We report the Poisson's ratio, Young's modulus, bulk modulus and longitudinal speed of sound of 16 crystals of 5 elements. The values were obtained from Stillinger-Weber calculations in LAMMPS 22 Jul 2025. Calculations such as these cannot show whether every crystal in the set can be made. Some are known only on paper.

```json
[
  {"crystal": "Zn2Cd3Te2Se2S", "structure": "Cm", "Poisson's ratio": 0.300, "Young's modulus (GPa)": 69.4, "bulk modulus (GPa)": 57.8, "longitudinal speed of sound (km/s)": 4.093},
  {"crystal": "ZnCd3TeSe2S", "structure": "Amm2", "Poisson's ratio": 0.283, "Young's modulus (GPa)": 75.2, "bulk modulus (GPa)": 57.7, "longitudinal speed of sound (km/s)": 4.177},
  {"crystal": "Cd3HgTe2SeS", "structure": "Cm", "Poisson's ratio": 0.296, "Young's modulus (GPa)": 59.1, "bulk modulus (GPa)": 48.2, "longitudinal speed of sound (km/s)": 3.542},
  {"crystal": "ZnCd3TeSe2S", "structure": "Cm", "Poisson's ratio": 0.275, "Young's modulus (GPa)": 77.3, "bulk modulus (GPa)": 57.2, "longitudinal speed of sound (km/s)": 4.208},
  {"crystal": "Zn2Cd2TeSeS2", "structure": "P-42_1m", "Poisson's ratio": 0.285, "Young's modulus (GPa)": 84.8, "bulk modulus (GPa)": 65.8, "longitudinal speed of sound (km/s)": 4.604},
  {"crystal": "Zn2CdHg3Te3S3", "structure": "Cm", "Poisson's ratio": 0.331, "Young's modulus (GPa)": 63.6, "bulk modulus (GPa)": 62.7, "longitudinal speed of sound (km/s)": 3.762},
  {"crystal": "Cd5Hg3Te6SeS", "structure": "P1", "Poisson's ratio": 0.310, "Young's modulus (GPa)": 51.6, "bulk modulus (GPa)": 45.3, "longitudinal speed of sound (km/s)": 3.280},
  {"crystal": "ZnCd4Te2Se2S", "structure": "Cm", "Poisson's ratio": 0.289, "Young's modulus (GPa)": 67.5, "bulk modulus (GPa)": 53.2, "longitudinal speed of sound (km/s)": 3.954},
  {"crystal": "Cd3Hg3Te3SeS2", "structure": "Cm", "Poisson's ratio": 0.319, "Young's modulus (GPa)": 53.9, "bulk modulus (GPa)": 49.7, "longitudinal speed of sound (km/s)": 3.358},
  {"crystal": "Zn5CdTeSe3S2", "structure": "Cm", "Poisson's ratio": 0.307, "Young's modulus (GPa)": 91.5, "bulk modulus (GPa)": 79.0, "longitudinal speed of sound (km/s)": 4.966},
  {"crystal": "Cd2HgTeSeS", "structure": "C2", "Poisson's ratio": 0.296, "Young's modulus (GPa)": 61.7, "bulk modulus (GPa)": 50.5, "longitudinal speed of sound (km/s)": 3.579},
  {"crystal": "Zn4Cd6TeSe3S6", "structure": "P1", "Poisson's ratio": 0.282, "Young's modulus (GPa)": 88.4, "bulk modulus (GPa)": 67.5, "longitudinal speed of sound (km/s)": 4.723},
  {"crystal": "ZnHg3TeSe2S", "structure": "Pm", "Poisson's ratio": 0.342, "Young's modulus (GPa)": 54.2, "bulk modulus (GPa)": 57.2, "longitudinal speed of sound (km/s)": 3.341},
  {"crystal": "Zn2CdHgTe2Se2", "structure": "Pm", "Poisson's ratio": 0.310, "Young's modulus (GPa)": 61.4, "bulk modulus (GPa)": 53.8, "longitudinal speed of sound (km/s)": 3.669},
  {"crystal": "Zn6Cd6Te2SeS9", "structure": "P31m", "Poisson's ratio": 0.291, "Young's modulus (GPa)": 95.4, "bulk modulus (GPa)": 76.0, "longitudinal speed of sound (km/s)": 5.061},
  {"crystal": "Zn3CdTe2SeS", "structure": "P3m1", "Poisson's ratio": 0.318, "Young's modulus (GPa)": 80.8, "bulk modulus (GPa)": 73.8, "longitudinal speed of sound (km/s)": 4.605}
]
```

In most cases, the crystals with the higher bulk modulus also have the higher Young's modulus. The tendency does not hold for Zn2CdHg3Te3S3 and ZnCd3TeSe2S (Cm). Although Zn2CdHg3Te3S3 has a higher bulk modulus, 62.7 GPa compared with 57.2 GPa, its Young's modulus of 63.6 GPa is lower than the 77.3 GPa of ZnCd3TeSe2S (Cm). Another counterexample is ZnHg3TeSe2S. Although its bulk modulus (57.2 GPa) is higher than that of Cd2HgTeSeS (50.5 GPa), its Young's modulus (54.2 GPa) is lower than that of Cd2HgTeSeS (61.7 GPa). The highest bulk modulus in the table belongs to Zn5CdTeSe3S2, at 79.0 GPa, and the lowest bulk modulus to Cd5Hg3Te6SeS, at 45.3 GPa.